The table below lists 9 point defects in crystals that contain selenium with their defect formation energy and maximum shift of a host atom. All values were calculated with SevenNet-0+D3(BJ) in SevenNet 0.13.0.

| crystal | crystal structure | defect | defect formation energy (eV) | max. shift of a host atom (Å) |
|---|---|---|---|---|
| Ga3InSe3S | P3m1 | S vacancy, +2% biaxial strain in the (0001) plane, cell of 31 atoms | 2.434 | 0.1 |
| GaIn3Se2S2 | P3m1 | In vacancy (next to 1 In and 3 Se), cell of 31 atoms | 1.986 | 1.3 |
| ZnCdSe2 | Pmc2_1 | Cd interstitial, cell of 33 atoms | 1.337 | 0.2 |
| BiSbSe3 | R3m | Se vacancy (next to 3 Sb), cell of 34 atoms | 1.249 | 0.2 |
| WMo2Se3S3 | Cm | Cu interstitial, cell of 28 atoms | 1.028 | 0.1 |
| Sb4Se3SI4 | Pm | Se-on-I antisite (site 3 of 4), cell of 24 atoms | 0.985 | 0.2 |
| BiSbTe2Se | R3m | Sb-on-Se antisite (6-fold site), cell of 30 atoms | 0.862 | 0.1 |
| GaSe | R3m | Se interstitial, cell of 29 atoms | 0.640 | 1.0 |
| BiSe | P-3m1 | Bi-on-Se antisite (site 3 of 3), cell of 36 atoms | 0.378 | 0.1 |

The S vacancy in Ga3InSe3S comes out on top in defect formation energy, at 2.434 eV, while the Bi-on-Se antisite in BiSe sits at the bottom with 0.378 eV. Sorting by maximum shift of a host atom does not bring any clear order into defect formation energy for this set. The mean defect formation energy is 1.608 eV for the 4 crystals that contain sulfur and 0.893 eV for all others.